For 14 hafnium-doped crystals, the change in volume per atom, distance to the site's neighbours and substitution energy were calculated with SevenNet-0 using SevenNet, and the results are collected in the following table.

```
crystal    crystal structure                                                               defect  change in volume (%)  mean distance to neighbours (Å)  substitution energy (eV)
Na5Li3                 Im-3m                                           Hf-doped, cell of 32 atoms                -3.191                             3.34                       3.1
YRu2Si2               I4/mmm                                           Hf-doped, cell of 25 atoms                -1.552                             3.20                       0.8
Nb3Si                  Pm-3n                                           Hf-doped, cell of 32 atoms                 0.382                             3.01                      -0.1
Nb                       bcc                                           Hf-doped, cell of 32 atoms                 0.449                             2.92                       0.3
ZrAl3                 I4/mmm                                           Hf-doped, cell of 32 atoms                -0.216                             2.91                       0.3
Zr3Ti2Si3           P6_3/mcm                                           Hf-doped, cell of 32 atoms                 1.038                             2.78                       0.3
Ta3Ru5B2              P4/mbm                                           Hf-doped, cell of 40 atoms                 0.316                             2.69                      -0.5
TaNb3P4                 Pmm2  Hf-doped, −1.2% biaxial strain in the (010) plane, cell of 32 atoms                 0.384                             2.59                      -0.4
TaNbN2                 P-6m2                                           Hf-doped, cell of 32 atoms                 0.525                             2.25                      -1.0
TaNbC                   P2/m                                           Hf-doped, cell of 24 atoms                 0.752                             2.25                      -0.3
TaWN2                   Pmm2                                           Hf-doped, cell of 32 atoms                 0.268                             2.23                      -1.4
Sc2AlGaO6                 R3                                           Hf-doped, cell of 40 atoms                 0.278                             2.10                       0.1
SrTa2O6               P4/mmm                                           Hf-doped, cell of 36 atoms                 1.434                             2.08                       0.0
LiLaTi2O6               Pmm2                                           Hf-doped, cell of 40 atoms                 1.546                             2.07                      -1.0
```

A tendency can be seen for the distance to the site's neighbours to be larger in crystals whose substitution energy is higher. For Hf-doped Sc2AlGaO6 and Hf-doped Ta3Ru5B2 the tendency does not hold. With 0.1 eV, the substitution energy of Hf-doped Sc2AlGaO6 is higher than the -0.5 eV of Hf-doped Ta3Ru5B2, yet its distance to the site's neighbours, 2.10 Å, is smaller than 2.69 Å.